Density, mean nearest-neighbour distance and formation energy across crystals that contain indium

For 10 crystals that contain indium we have calculated the density, mean nearest-neighbour distance and formation energy with PBE, and the runs were done in the unnamed code. The results are tabulated below. The column of mean atomic mass comes from the chemical formula, not from the calculations.

```
crystal              mean atomic mass (u)  density (g/cm³)  mean nearest-neighbour distance (Å)  formation energy (eV/atom)
InBTeF4 (F-43m)                     47.03             4.74                               1.9280                     -1.9375
ScAlInN3 (Cc)                       38.13             4.69                               1.9868                     -0.9431
Al2In6PN7 (Cm)                      54.49             5.76                               2.0957                     -0.1037
AlInHgSe2O2 (C2)                    76.05             5.31                               2.1127                     -1.0387
In4SbN3 (P3m1)                      77.88             6.33                               2.2687                      0.1992
Ga2In2SbP3 (R3m)                    72.97             4.68                               2.4750                     -0.2259
In2AgAu6Pd (P3m1)                  162.57            13.05                               2.7587                     -0.0820
In4Sb3As (I-42m)                   112.44             6.89                               2.9488                      0.0170
Na8InHg3Pb4 (P-6m2)                108.08             5.89                               3.2071                     -0.1646
InPbI3 (Cmcm)                      140.54             5.43                               3.3011                     -0.7024
```

Mean nearest-neighbour distance and mean atomic mass broadly go together here: a larger mean nearest-neighbour distance usually comes with a higher mean atomic mass. Compare Na8InHg3Pb4 and In2AgAu6Pd. Although Na8InHg3Pb4 has the larger mean nearest-neighbour distance (3.2071 Å, with 2.7587 Å for In2AgAu6Pd), its mean atomic mass is lower, at 108.08 u against 162.57 u. The largest mean nearest-neighbour distance in the table belongs to InPbI3 (3.3011 Å), and the smallest to InBTeF4 (1.9280 Å).

Measured volumes are usually slightly smaller than those from PBE, so the densities here are probably a touch low.